## Computed distance to the site's neighbours, maximum gap near the Fermi level and change in volume per atom in aluminium-doped crystals

The table lists 11 aluminium-doped crystals with their distance to the site's neighbours, maximum gap near the Fermi level and change in volume per atom, all calculated with PBEsol in VASP 6.6.1.

```
crystal    crystal structure                                                             defect  mean distance to neighbours (Å)  max. gap near the Fermi level (eV)  change in volume (%)
Si5Ge                  I-4m2                                         Al-doped, cell of 30 atoms                             2.43                                 0.4                  0.89
TiSi4C5                  R3m                                         Al-doped, cell of 40 atoms                             2.00                                 0.7                  0.84
In2CdSe4               P-42m  Al-doped, +1% biaxial strain in the (001) plane, cell of 28 atoms                             2.43                                 0.8                 -1.27
HfSiC2                  P3m1                                         Al-doped, cell of 32 atoms                             2.07                                 0.8                  0.75
Si4SnC5                 P3m1                                         Al-doped, cell of 40 atoms                             2.00                                 1.1                  0.46
Mg3Zn5Te8               Pmm2                                         Al-doped, cell of 32 atoms                             2.69                                 1.4                  1.22
Zn2SeS                  P3m1                                         Al-doped, cell of 36 atoms                             2.37                                 1.5                  1.07
SiC                   P6_3mc                                         Al-doped, cell of 48 atoms                             1.98                                 1.7                  0.67
SiGeO4                  Cmmm  Al-doped, +1% biaxial strain in the (001) plane, cell of 24 atoms                             1.89                                 3.0                  1.09
Si3SnO8                 Pmmm                                         Al-doped, cell of 36 atoms                             1.89                                 3.1                  1.13
C                    diamond                                         Al-doped, cell of 32 atoms                             1.81                                 3.2                  5.66
```

Crystals with a larger maximum gap near the Fermi level mostly have a smaller distance to the site's neighbours, though not in every case. Al-doped Mg3Zn5Te8 and Al-doped TiSi4C5 go the other way. Although the maximum gap near the Fermi level of Al-doped Mg3Zn5Te8 is larger (1.4 eV versus 0.7 eV), its distance to the site's neighbours of 2.69 Å is larger than the 2.00 Å found for Al-doped TiSi4C5. The maximum gap near the Fermi level is largest for Al-doped C (3.2 eV) and smallest for Al-doped Si5Ge (0.4 eV).